# Table of calculated band gaps: crystals that contain oxygen

The table collects the calculated band gaps of 11 crystals that contain oxygen, obtained with PBEsol+U as implemented in ABINIT. The crystal structures had previously been relaxed with r2SCAN. No calculation is required for the mean atomic mass, which is determined by the formula.

| crystal | structure | band gap (eV) | mean atomic mass (u) |
|---|---|---|---|
| MgO | CsCl type | 2.645 | 20.15 |
| Y2Ti2O7 | C2/m | 4.199 | 35.05 |
| NiO | CsCl type | 0.000 | 37.35 |
| ZnO | CsCl type | 0.000 | 40.69 |
| Sr2TiO4 | I4/mmm | 2.349 | 41.01 |
| TiWO4 | I-4m2 | 0.000 | 49.28 |
| ZrHf2VO8 | Cmmm | 1.410 | 52.26 |
| Ba2CoMoO6 | Fm-3m | 0.000 | 52.55 |
| Sr2HfO4 | I4/mmm | 3.648 | 59.68 |
| CrPbO3 | cubic perovskite | 0.000 | 61.44 |
| HfPbO3 | cubic perovskite | 2.388 | 86.74 |

When the crystals are compared by band gap, no consistent pattern in the mean atomic mass emerges. Nearly matching band gaps (2.349 eV and 2.388 eV) are found for Sr2TiO4 and HfPbO3, yet their mean atomic masses of 41.01 u and 86.74 u are clearly distinct.